### Point defects in crystals that contain selenium: calculated maximum gap near the Fermi level and distance to the site's neighbours

The entries of the following table give the maximum gap near the Fermi level and distance to the site's neighbours of 10 point defects in crystals that contain selenium, as computed with r2SCAN+D3(BJ) in VASP.

| crystal | crystal structure | defect | max. gap near the Fermi level (eV) | mean distance to neighbours (Å) |
|---|---|---|---|---|
| Al8Se7S | Pm | Sb-doped, cell of 32 atoms | 1.13 | 2.62 |
| Sb2TeSe2 | R-3m | Si-doped, cell of 35 atoms | 0.42 | 2.83 |
| W4Te3Se5 | Cm | 20% P | 0.36 | 2.39 |
| WTeSe | P6_3mc | As-doped, cell of 24 atoms | 0.56 | 2.52 |
| Sn4Se5S3 | Cm | Bi-doped, cell of 24 atoms | 0.52 | 2.77 |
| ZrHfSeS3 | P3m1 | Bi-doped, cell of 24 atoms | 0.22 | 3.01 |
| In8Se7S | Pm | 12.5% Cd | 0.52 | 2.65 |
| Sb4Se3S3 | Pm | 8.33% As | 0.93 | 2.70 |
| W2Mo2Se3S5 | P3m1 | Br-doped, cell of 36 atoms | 0.41 | 2.64 |
| GaIn3Se2S2 | Pm | 25% Br | 0.92 | 2.86 |

Among all entries, the largest maximum gap near the Fermi level is found for Sb-doped Al8Se7S and the smallest maximum gap near the Fermi level for Bi-doped ZrHfSeS3, with values of 1.13 eV and 0.22 eV respectively. Here the maximum gap near the Fermi level varies without any evident dependence on the distance to the site's neighbours. For Sb-doped Al8Se7S and Br-doped W2Mo2Se3S5, the distance to the site's neighbours takes almost the same value (2.62 Å and 2.64 Å), whereas the maximum gap near the Fermi level clearly does not (1.13 eV and 0.41 eV).